We calculated the maximum atomic spin moment and lattice parameter a of 7 crystals of space group Im-3m that contain aluminium with PBEsol, using VASP, and collected the results in the table below. The mean atomic mass in the table was obtained directly from the formula and not from the calculations.

```json
[
  {"crystal": "MnAl4", "max. spin moment of an atom (μB)": 0.9, "a (Å)": 5.5758, "mean atomic mass (u)": 33},
  {"crystal": "Al4Co3Ni", "max. spin moment of an atom (μB)": 0.2, "a (Å)": 5.6703, "mean atomic mass (u)": 43},
  {"crystal": "Al5Co3", "max. spin moment of an atom (μB)": 0.2, "a (Å)": 5.8000, "mean atomic mass (u)": 39},
  {"crystal": "Ti3AlCo4", "max. spin moment of an atom (μB)": 0.5, "a (Å)": 5.8168, "mean atomic mass (u)": 51},
  {"crystal": "Ti4Al3Ru", "max. spin moment of an atom (μB)": 0.3, "a (Å)": 6.2492, "mean atomic mass (u)": 47},
  {"crystal": "Mn12AlGa3", "max. spin moment of an atom (μB)": 1.5, "a (Å)": 7.1704, "mean atomic mass (u)": 56},
  {"crystal": "Mn12Al3Ga", "max. spin moment of an atom (μB)": 1.5, "a (Å)": 7.1811, "mean atomic mass (u)": 51}
]
```

Among these crystals, the lattice parameter a was largest for Mn12Al3Ga, with 7.1811 Å, and smallest for MnAl4, with 5.5758 Å. The mean atomic mass tended to rise with the lattice parameter a. Against this tendency, the lattice parameter a of Al5Co3 (5.8000 Å) exceeded that of Al4Co3Ni (5.6703 Å), while the mean atomic mass of Al5Co3, at 39 u, was lower than that of Al4Co3Ni, at 43 u. Averaged over the 3 crystals that contain cobalt, the lattice parameter a was 5.7624 Å. The remaining crystals averaged 6.5441 Å.